## Density and volume per atom of crystals of space group P-6m2 that contain selenium: calculated values

The density and volume per atom of 10 crystals of space group P-6m2 that contain selenium are given below. These values come from calculations with PBE in VASP 6.6.1. Note on the mass column: it comes from the formula alone, not from the calculations.

\begin{tabular}{lrrr}
\hline
crystal & density (g/cm³) & mean atomic mass (u) & volume per atom (Å³) \\
\hline
NbSe2I & 4.9 & 94.4 & 31.79 \\
ScInTeSe & 5.3 & 91.6 & 28.89 \\
ScSn3Se & 6.0 & 96.0 & 26.59 \\
Se & 5.1 & 79.0 & 25.76 \\
Ge3SbSe & 5.7 & 83.7 & 24.50 \\
CuSbSe4 & 6.0 & 83.5 & 23.07 \\
LaPSe4 & 5.9 & 81.0 & 22.64 \\
ZnSe7 & 5.9 & 77.3 & 21.79 \\
Zr3PdSe4 & 7.1 & 87.0 & 20.39 \\
MgBe2SeS2 & 3.2 & 30.9 & 16.04 \\
\hline
\end{tabular}

There is a general trend between the volume per atom and the mean atomic mass. It is not strict, but a larger volume per atom mostly means a higher mean atomic mass. Se and Zr3PdSe4 run against this tendency. Although Se has the larger volume per atom (25.76 Å³, compared with 20.39 Å³ for Zr3PdSe4), its mean atomic mass of 79.0 u is lower than the 87.0 u of Zr3PdSe4. The volume per atom ranges from 16.04 Å³ for MgBe2SeS2 to 31.79 Å³ for NbSe2I. So NbSe2I has the largest value, and MgBe2SeS2 has the smallest. The volumes here come from PBE, which usually makes them slightly larger than measured. The densities are then slightly too low.